### Point defects in crystals that contain nitrogen: change in volume per atom, distance to the site's neighbours and maximum gap near the Fermi level

The table below lists the change in volume per atom, distance to the site's neighbours and maximum gap near the Fermi level of 9 point defects in crystals that contain nitrogen, as calculated with LAK in VASP.

```
crystal	crystal structure	defect	change in volume (%)	mean distance to neighbours (Å)	max. gap near the Fermi level (eV)
YN	rock salt	P-doped, cell of 32 atoms	3.429	2.63	0.65
Ge3N4	P6_3/m	16.7% Ag	1.547	2.10	0.77
Ga2InN3	R3	Cd-doped, cell of 24 atoms	0.352	2.23	1.28
SrSi6N8	Imm2	Ge-doped, cell of 30 atoms	6.836	2.28	1.89
ScAl2InN4	R-3m	12.5% Si	-0.801	2.01	1.96
Al3In2N5	R-3m	Ti-doped, cell of 40 atoms	-1.177	2.23	1.99
BaSi6N8	Imm2	C-doped, cell of 30 atoms	1.004	1.77	2.00
GaN	wurtzite	C-doped, cell of 36 atoms	0.768	1.98	2.34
GaAl3N4	P3m1	Ge-doped, cell of 32 atoms	1.248	2.03	3.46
```

The largest distance to the site's neighbours in the table is found for P-doped YN (2.63 Å), the smallest for C-doped BaSi6N8 (1.77 Å). Crystals with a larger distance to the site's neighbours mostly have a smaller maximum gap near the Fermi level. An exception is found in Ge-doped SrSi6N8 and Ge3N4 with 16.7% Ag: Ge-doped SrSi6N8 has the larger distance to the site's neighbours of the two (2.28 Å against 2.10 Å), yet its maximum gap near the Fermi level is larger than that of Ge3N4 with 16.7% Ag (1.89 eV against 0.77 eV). A further exception is given by Ge-doped GaAl3N4 and C-doped BaSi6N8. The larger distance to the site's neighbours is found for Ge-doped GaAl3N4 (2.03 Å against 1.77 Å), yet its maximum gap near the Fermi level (3.46 eV) is larger than that of C-doped BaSi6N8 (2.00 eV). A similar distance to the site's neighbours does not imply a similar maximum gap near the Fermi level: ScAl2InN4 with 12.5% Si and Ge-doped GaAl3N4, at 2.01 Å and 2.03 Å, have a maximum gap near the Fermi level of 1.96 eV and 3.46 eV respectively.